UPET 0.3.1 was used with PET-OMat-S to calculate shear modulus, elastic constant C33 and volume per atom. The calculations cover 17 crystals of two elements. The table below gives the results.

\begin{tabular}{lrrrr}
\hline
crystal & structure & shear modulus (GPa) & C33 (GPa) & volume per atom (Å³) \\
\hline
Cu8Pt & I4/mmm & 51.4 & 190.26 & 12.293 \\
Co7Ir & P-6m2 & 101.7 & 338.29 & 11.509 \\
FePd3 & P4/mmm & 56.5 & 178.08 & 14.577 \\
MnCo6 & P-3m1 & 102.7 & 262.30 & 10.659 \\
Nb3Al5 & P4/mmm & 59.8 & 201.64 & 16.590 \\
CoSn & P6/mmm & 62.6 & 242.91 & 17.111 \\
VB2 & P6/mmm & 232.6 & 478.93 & 7.862 \\
YbPt5 & P6/mmm & 75.5 & 353.06 & 18.228 \\
NiPd & P4/nmm & 64.4 & 207.08 & 13.111 \\
TiRe2 & P6\_3/mmc & 51.4 & 373.96 & 16.388 \\
CuAg & P3m1 & 29.9 & 167.42 & 14.992 \\
WB & I4\_1/amd & 172.6 & 534.00 & 10.504 \\
CeY & R-3m & 22.4 & 71.94 & 30.943 \\
CoRu & P4/mmm & 135.4 & 348.44 & 12.165 \\
In2Fe3 & R-3m & 34.3 & 141.23 & 16.074 \\
TaCo7 & P4/mmm & 100.1 & 252.30 & 11.533 \\
Al5Ru & R-3c & 44.5 & 208.81 & 15.047 \\
\hline
\end{tabular}

Of all crystals in the table, VB2 has the highest shear modulus, with 232.6 GPa. CeY has the lowest, with 22.4 GPa. Crystals with a higher elastic constant C33 mostly have a higher shear modulus as well. TiRe2 and TaCo7 are an example of an exception. Although the elastic constant C33 of TiRe2 is higher, at 373.96 GPa against 252.30 GPa, its shear modulus is lower, at 51.4 GPa against 100.1 GPa.